# Table of effective hole mass and band gap for crystals that contain lead

Calculations with r2SCAN+rVV10 in VASP gave the effective hole mass and band gap of 8 crystals that contain lead shown in the table. Input structures: relaxed with PBE.

```
crystal,hole mass (mₑ),band gap (eV)
SnPb4SeS4 (I4mm),0.2,0.49
SrCd4PbO6 (Cmmm),0.8,0.57
CeIn2PbO6 (R32),2.2,0.74
CdPbTe2 (P3m1),0.5,1.01
CdPbSe2 (P3m1),0.6,1.18
TaPb2BiO6 (Amm2),0.7,1.99
ZrTiPb2O6 (P4mm),0.6,2.15
ZrHfSn2Pb4O12 (Amm2),0.7,2.72
```

The largest band gap in the table is that of ZrHfSn2Pb4O12 (2.72 eV), the smallest that of SnPb4SeS4 (0.49 eV). The values of band gap give no clear indication of effective hole mass here.